### Crystals that contain carbon, calculated longitudinal speed of sound and Debye temperature

The longitudinal speed of sound and Debye temperature of 15 crystals that contain carbon were calculated with r2SCAN, using the unnamed plane-wave code, and are given in the table. The mean atomic mass column comes from the formula, not from the calculations.

\begin{tabular}{lrrr}
\hline
crystal & longitudinal speed of sound (km/s) & elastic Debye temperature (K) & mean atomic mass (u) \\
\hline
Hf3TaSiC (Aem2) & 5.126 & 401.68 & 126 \\
TaNbC (P3m1) & 6.143 & 468.78 & 95 \\
GaCd3C (Pm-3m) & 3.460 & 172.12 & 84 \\
Ta2MoCN2 (Amm2) & 6.865 & 580.12 & 83 \\
Ge3Sn2C (Imm2) & 4.726 & 325.65 & 78 \\
Nb3Al2WC2 (P3m1) & 6.761 & 541.69 & 68 \\
Ta2NbSiC4 (P3m1) & 6.269 & 457.39 & 66 \\
SiPbC2 (P3m1) & 6.013 & 488.27 & 65 \\
Y2C (R-3m) & 4.846 & 302.12 & 63 \\
HfTiCN (P3m1) & 6.880 & 585.95 & 63 \\
Fe6Ge2C (P-62m) & 5.970 & 456.69 & 55 \\
NbC (rock salt) & 8.766 & 768.96 & 52 \\
Co2C (Pnnm) & 7.338 & 613.77 & 43 \\
RbCOF3 (P2\_1/c) & 2.969 & 190.77 & 28 \\
Mn2FeP6C6 (P-31m) & 6.868 & 430.27 & 28 \\
\hline
\end{tabular}

Longitudinal speed of sound tends to be higher where Debye temperature is higher. One exception: the Debye temperature of SiPbC2 is higher than that of Mn2FeP6C6, 488.27 K against 430.27 K, yet its longitudinal speed of sound, 6.013 km/s, is lower than 6.868 km/s.

For the 4 crystals that contain niobium, mean longitudinal speed of sound is 6.985 km/s. For all others it is 5.551 km/s. Longitudinal speed of sound is highest for NbC (8.766 km/s) and lowest for RbCOF3 (2.969 km/s).